For 13 crystals of space group Imm2 we have calculated the density, shear modulus, maximum zone-centre phonon frequency without LO shift and bulk modulus with SevenNet-0, using SevenNet, and the results are collected in the following table.

| crystal | density (g/cm³) | shear modulus (GPa) | max. phonon at Γ, no LO shift (cm⁻¹) | bulk modulus (GPa) |
|---|---|---|---|---|
| AlGa3InSb5 | 5.08 | 14.9 | 295 | 41 |
| ZrHf2CN2 | 11.07 | 113.8 | 537 | 242 |
| AlGa3InN5 | 5.69 | 80.7 | 699 | 169 |
| GaIn2As2N | 5.71 | 17.2 | 382 | 52 |
| AlGa3InAs5 | 4.85 | 24.3 | 320 | 55 |
| Sr2Ca2Bi2O | 5.42 | 12.8 | 273 | 28 |
| La2GaPd2As | 7.57 | 16.3 | 192 | 77 |
| GaIn2Sb3 | 5.36 | 13.1 | 170 | 37 |
| BaRu2SnO6 | 6.93 | 37.7 | 596 | 111 |
| ScTa2AlO8 | 6.83 | 92.0 | 812 | 197 |
| BaRu2PbO6 | 8.12 | 36.1 | 495 | 133 |
| AlGaAuSb3 | 5.98 | 8.4 | 292 | 48 |
| AlGa3InP5 | 3.85 | 29.3 | 392 | 72 |

We can see a general tendency here: where the bulk modulus is higher, the shear modulus is mostly higher as well. Looking closely, La2GaPd2As and AlGa3InAs5 do not fit the pattern. The bulk modulus is 77 GPa for La2GaPd2As and 55 GPa for AlGa3InAs5, while the shear modulus is 16.3 GPa for La2GaPd2As and 24.3 GPa for AlGa3InAs5, so the shear modulus of La2GaPd2As is lower. We see the same kind of departure in AlGaAuSb3 and GaIn2Sb3. Of the two, AlGaAuSb3 has the higher bulk modulus, with 48 GPa against 37 GPa for GaIn2Sb3, and yet the shear modulus of AlGaAuSb3, 8.4 GPa, is lower than that of GaIn2Sb3, 13.1 GPa. For the 3 crystals that contain nitrogen, the mean shear modulus is 70.6 GPa, and for all the others it is 28.5 GPa.